# Substitution energy and maximum gap near the Fermi level of aluminium-doped crystals that contain sulfur, computed values

The substitution energy and maximum gap near the Fermi level of the 17 aluminium-doped crystals that contain sulfur in the following table are calculated values, obtained with PBEsol as implemented in GPAW 26.7.0.

```
crystal     crystal structure                                                                defect  substitution energy (eV)  max. gap near the Fermi level (eV)
Cu2ZnSnS4               I-42m                                            Al-doped, cell of 32 atoms                      -1.6                               0.210
Cd2SeS                   P3m1                                            Al-doped, cell of 36 atoms                       0.0                               0.358
Cd4Hg2SeS5               P3m1                                            Al-doped, cell of 36 atoms                      -1.1                               0.431
Cd3HgSeS3                 R3m                                            Al-doped, cell of 32 atoms                      -1.1                               0.378
Ga2S3                    P6_1                                            Al-doped, cell of 30 atoms                      -0.9                               1.824
Zn3SeS2                    R3                                            Al-doped, cell of 24 atoms                       1.1                               1.627
Zn5SeS4                    Cm                                            Al-doped, cell of 30 atoms                       1.1                               1.742
MgZn5Se3S3               P3m1                                            Al-doped, cell of 36 atoms                       1.0                               1.307
Mg3ZnS4                 P-6m2                                            Al-doped, cell of 32 atoms                       0.3                               1.610
Zn3Cd3SeS5                 Cm                                            Al-doped, cell of 24 atoms                       0.6                               0.987
ZnS                  wurtzite                                            Al-doped, cell of 36 atoms                       1.1                               2.132
Cd2HgS3                  Imm2  Al-doped, −0.75% biaxial strain in the (001) plane, cell of 30 atoms                      -0.5                               0.542
Mg3Se2S                  Imm2                                            Al-doped, cell of 30 atoms                       2.0                               2.542
ZnCdSeS                  P3m1                                            Al-doped, cell of 36 atoms                       0.4                               0.286
MgHgS2                    R3m  Al-doped, +1.5% biaxial strain in the (0001) plane, cell of 28 atoms                      -1.3                               0.899
ZnGa2S4                   I-4                                            Al-doped, cell of 35 atoms                       0.8                               2.279
Zn5HgSe3S3               P3m1                                            Al-doped, cell of 36 atoms                       0.7                               0.600
```

- In general, a larger maximum gap near the Fermi level goes along with a higher substitution energy in this set.
- Al-doped Ga2S3 and Al-doped Zn5HgSe3S3 go against this: Al-doped Ga2S3 has the larger maximum gap near the Fermi level of the two (1.824 eV against 0.600 eV), yet its substitution energy is lower (-0.9 eV against 0.7 eV).
- The comparison of Al-doped MgHgS2 with Al-doped ZnCdSeS yields an exception too, because the maximum gap near the Fermi level of Al-doped MgHgS2 is larger (0.899 eV against 0.286 eV) and yet its substitution energy is lower, -1.3 eV as opposed to 0.4 eV for Al-doped ZnCdSeS.
- Averaged over the 6 entries that contain cadmium, the maximum gap near the Fermi level is 0.497 eV, compared with 1.525 eV for the rest.

Only neutral defects are treated, and the energies assume that atoms are exchanged with the pure elements.